## Crystals of space group P-43m that contain carbon: density and volume per atom

For 11 crystals of space group P-43m that contain carbon, the density and volume per atom were calculated with PET-OMat-S in UPET and are given below. No calculation is involved in the mean atomic mass. It is fixed by the formula.

| crystal | density (g/cm³) | volume per atom (Å³) | mean atomic mass (u) |
|---|---|---|---|
| Sn7C | 5.668 | 30.9 | 105.37 |
| Ta4GeC3 | 10.555 | 16.4 | 104.06 |
| Ge7C | 5.269 | 20.5 | 65.05 |
| Nb4GeC3 | 6.011 | 16.6 | 60.04 |
| Sn3C5 | 6.584 | 13.1 | 52.02 |
| Fe4C | 7.037 | 11.1 | 47.08 |
| Ti3TaC4 | 5.723 | 13.5 | 46.57 |
| Ge3C5 | 5.574 | 10.3 | 34.74 |
| Ti3SiC4 | 3.608 | 12.6 | 27.47 |
| Si3C5 | 3.229 | 9.3 | 18.04 |
| SiC7 | 3.354 | 6.9 | 14.02 |

- Crystals with a higher mean atomic mass tend to have a larger volume per atom as well.
- Compare Ta4GeC3 and Ge7C: mean atomic mass 104.06 u and 65.05 u, volume per atom 16.4 Å³ and 20.5 Å³. Despite the higher mean atomic mass, Ta4GeC3 has the smaller volume per atom.
- Averaged over the 3 crystals that contain silicon, the volume per atom is 9.6 Å³, against 16.6 Å³ for the rest.
- With almost equal mean atomic masses, 105.37 u and 104.06 u, Sn7C and Ta4GeC3 still differ clearly in volume per atom: 30.9 Å³ against 16.4 Å³.